A comparison of minimum direct gaps across crystals of 5 elements

Calculations with SCAN in VASP provide the minimum direct gaps of 12 crystals of 5 elements, which are set out in the table below. Structural relaxation had been performed earlier with PBE, and the resulting crystal structures were used as they were. The mean atomic mass requires no calculation, since it is fixed by the chemical formula alone.

| crystal | mean atomic mass (u) | minimum direct gap (eV) |
|---|---|---|
| SrLi8MgB4O12 (P2/m) | 15.49 | 5.14 |
| SrCaZrTiO6 (F-43m) | 36.28 | 2.85 |
| Zn4Si2GeSnN8 (P1) | 38.82 | 2.29 |
| Sc2GaInCd2O8 (C2/m) | 44.80 | 2.31 |
| BaSrZrTiO6 (Pmmm) | 46.00 | 2.79 |
| RbSrLaMoO6 (F-43m) | 50.39 | 2.25 |
| BaNaZrBiO6 (F-43m) | 55.65 | 1.55 |
| SrZrHfSnO6 (R3m) | 57.20 | 3.84 |
| RbSrLaWO6 (F-43m) | 59.18 | 2.87 |
| BaSrZrPbO6 (Pmmm) | 61.94 | 2.07 |
| BaZrHfSnO6 (R3m) | 62.17 | 3.74 |
| BaSr2Hf4PbO12 (I4/mmm) | 71.29 | 3.93 |

In this table, the minimum direct gap and the mean atomic mass do not appear to be related in any clear way. SrCaZrTiO6 and RbSrLaWO6 share almost the same minimum direct gap (2.85 eV as against 2.87 eV), and yet the mean atomic mass of SrCaZrTiO6, 36.28 u, stands clearly apart from the 59.18 u of RbSrLaWO6. Averaging the minimum direct gap separately gives 3.84 eV for the 3 crystals that contain hafnium and 2.68 eV for the rest of the table.

The calculations do not indicate whether every crystal listed here can be made, and some of them are so far known only on paper.